The table below lists distance to the site's neighbours and change in volume per atom for 10 point defects in crystals that contain titanium. These are calculated values, obtained with PBE using VASP.

| crystal | crystal structure | defect | mean distance to neighbours (Å) | change in volume (%) |
|---|---|---|---|---|
| Ti4NbN5 | Immm | 10% O | 2.25 | 0.622 |
| Ti5SiN8 | I-4 | Ga-doped, cell of 28 atoms | 1.94 | 0.051 |
| HfTiH4 | R-3m | 25% Zr | 2.04 | 0.755 |
| TiRu | CsCl type | 25% W | 2.68 | 0.955 |
| HfTi2CN2 | I4/mmm | Sn-doped, cell of 30 atoms | 2.24 | 2.327 |
| ZrTiPb2O6 | P4mm | 16.7% P | 2.58 | 18.923 |
| TiCrO4 | Cmmm | Mn-doped, cell of 24 atoms | 1.92 | −0.392 |
| TiAl6W | C2/m | Sn-doped, cell of 24 atoms | 2.88 | 2.180 |
| TiO | Pm-3m | N-doped, cell of 24 atoms | 1.99 | 0.331 |
| ZrHfTi2Si4 | Pm | 25% As | 2.71 | 2.067 |

The change in volume per atom is largest for ZrTiPb2O6 with 16.7% P, with 18.923 %, and smallest for Mn-doped TiCrO4, with −0.392 %. The distance to the site's neighbours and the change in volume per atom broadly move together here. A larger distance to the site's neighbours usually means a larger change in volume per atom, though not in every case. An example that does not fit is TiRu with 25% W against Sn-doped HfTi2CN2: 2.68 Å against 2.24 Å in distance to the site's neighbours, but 0.955 % against 2.327 % in change in volume per atom, so the change in volume per atom of TiRu with 25% W is smaller. ZrTiPb2O6 with 16.7% P and Sn-doped TiAl6W break the pattern as well. Although Sn-doped TiAl6W has the larger distance to the site's neighbours (2.88 Å, compared with 2.58 Å for ZrTiPb2O6 with 16.7% P), its change in volume per atom of 2.180 % is smaller than the 18.923 % of ZrTiPb2O6 with 16.7% P. Splitting the table helps here: the 3 crystals that contain oxygen average 6.287 % in change in volume per atom, the others 1.280 %.